For 8 point defects in crystals that contain tellurium, maximum gap near the Fermi level and change in volume per atom were computed at the PBE level using GPAW 26.7.0 and are summarized in the table.

```
crystal     crystal structure                                            defect  max. gap near the Fermi level (eV)  change in volume (%)
ZnTe              zinc blende                                          6.25% As                                1.12                  -1.7
Ga2CdTe4                  I-4                        In-doped, cell of 35 atoms                                0.88                   0.9
Zn2TeSe                 P-4m2                         I-doped, cell of 32 atoms                                0.82                   2.1
Zn5Te3Se2                 R3m                        Al-doped, cell of 30 atoms                                0.75                   1.5
MgCd5Te3S3                 Pm                                            10% Al                                0.68                   0.3
Zn4Te2SeS                P3m1                         B-doped, cell of 32 atoms                                0.53                  -1.7
Pb2TeS                   R-3m  25% Se, −1.5% biaxial strain in the (0001) plane                                0.31                   0.9
GeTe                      R3m                                          6.25% Sb                                0.30                   0.8
```

The maximum gap near the Fermi level of ZnTe with 6.25% As, 1.12 eV, is the maximum of the set. The minimum, 0.30 eV, belongs to GeTe with 6.25% Sb. Change in volume per atom and maximum gap near the Fermi level show no systematic correlation here.